# Band gap, effective electron mass, formation energy and mean nearest-neighbour distance for a set of crystals of 5 elements

The band gap, effective electron mass, formation energy and mean nearest-neighbour distance of 13 crystals of 5 elements are listed below. They were computed with VASP, using PBEsol.

```
crystal,band gap (eV),electron mass (mₑ),formation energy (eV/atom),mean nearest-neighbour distance (Å)
LuYSc2Ta4O16 (C2),3.74,1.4,-3.2819,1.96
KZn2BO3F2 (R32),3.39,0.5,-2.1754,1.77
CaHfSnPbO6 (Pmm2),3.30,0.6,-2.4465,2.12
NaLaTiSnO6 (P4/mmm),1.91,0.7,-2.6667,2.12
Y2ScAlGa4N8 (P3m1),1.84,0.2,-0.9769,1.98
AlGaTeSeS (Cc),1.82,0.4,-0.6360,2.37
BaSrZrPbO6 (P4_2/mmc),1.69,0.3,-2.5787,2.25
Y3CuTeSeS3 (P-6),1.60,1.0,-1.1888,2.45
CrAgMoBiO8 (I-4),1.23,1.7,-1.5996,1.84
Al4Cu4TeSe3S4 (P1),1.23,0.2,-0.6586,2.33
Sc4AlGa2InN8 (P2/m),0.76,0.4,-1.1422,2.13
SrLiAlIn2P4 (P-42m),0.65,0.1,-0.4512,2.51
AgAuHg2Te2I2 (Pmc2_1),0.58,0.2,-0.2040,2.71
```

Most crystals with a higher formation energy have a smaller effective electron mass. The rule is not strict. Compare Y3CuTeSeS3 with BaSrZrPbO6. The formation energy is higher for Y3CuTeSeS3 (−1.1888 eV/atom) than for BaSrZrPbO6 (−2.5787 eV/atom). Still, the effective electron mass of Y3CuTeSeS3 is larger, at 1.0 mₑ against 0.3 mₑ. The effective electron mass is largest for CrAgMoBiO8, with 1.7 mₑ. It is smallest for SrLiAlIn2P4, with 0.1 mₑ.